Computed volume per atom and density for crystals that contain selenium

Using VASP with PBEsol, the volume per atom and density were computed for 10 crystals that contain selenium. The table below summarises the results.

| crystal | volume per atom (Å³) | density (g/cm³) |
|---|---|---|
| FeNiSe2 (P-3m1) | 14.3 | 7.912 |
| VPbSeO2 (P4/mmm) | 15.4 | 7.943 |
| ScZn2Se3F (P-6m2) | 17.2 | 5.968 |
| Sc2Au2Se3O3 (C2) | 17.6 | 7.256 |
| Pd3Bi2Se2 (R-3m) | 20.9 | 10.181 |
| MnZn4Se5 (R3m) | 22.8 | 5.170 |
| CdSn2TeSe2 (C2) | 26.6 | 6.617 |
| Zn3HgTe3Se (Cm) | 28.1 | 6.348 |
| CdPb2TeSe2 (Imm2) | 28.1 | 7.992 |
| Pb4TeSeS2 (Fmm2) | 30.6 | 7.463 |

The density and the volume per atom did not appear to be related in any clear way for these crystals. I used the relation that density equals the mean atomic mass over the volume per atom. In units of u and Å³ this ratio was converted to g/cm³ with a factor of 1.6605. The volume per atom of VPbSeO2 was 15.4 Å³ and that of CdPb2TeSe2 was 28.1 Å³, a clear difference, while their density was nearly equal at 7.943 g/cm³ and 7.992 g/cm³. The volume per atom ranged from 14.3 Å³ for FeNiSe2 to 30.6 Å³ for Pb4TeSeS2.